This section reports the effective electron mass, minimum direct gap and energy above the bulk of 7 single layers. The values were computed at the r2SCAN+D4 level using the unnamed plane-wave code.

| crystal | electron mass (mₑ) | minimum direct gap (eV) | energy above the bulk (J/m²) |
|---|---|---|---|
| Bi2Te3 | 0.1 | 1.5 | 0.244 |
| GaInS2 | 0.2 | 2.5 | 0.231 |
| In2SeS | 0.2 | 2.2 | 0.212 |
| AlCl3 | 1.3 | 6.3 | 0.157 |
| Sb2Te3 | 0.1 | 1.1 | 0.263 |
| InS | 0.4 | 2.7 | 0.376 |
| Cu2SO4 | 0.9 | 2.7 | 0.571 |

The energy above the bulk and the minimum direct gap appear to vary independently of each other within this set. A mean energy above the bulk of 0.347 J/m² is found for the 4 crystals that contain sulfur. The rest of the table gives a mean of 0.221 J/m².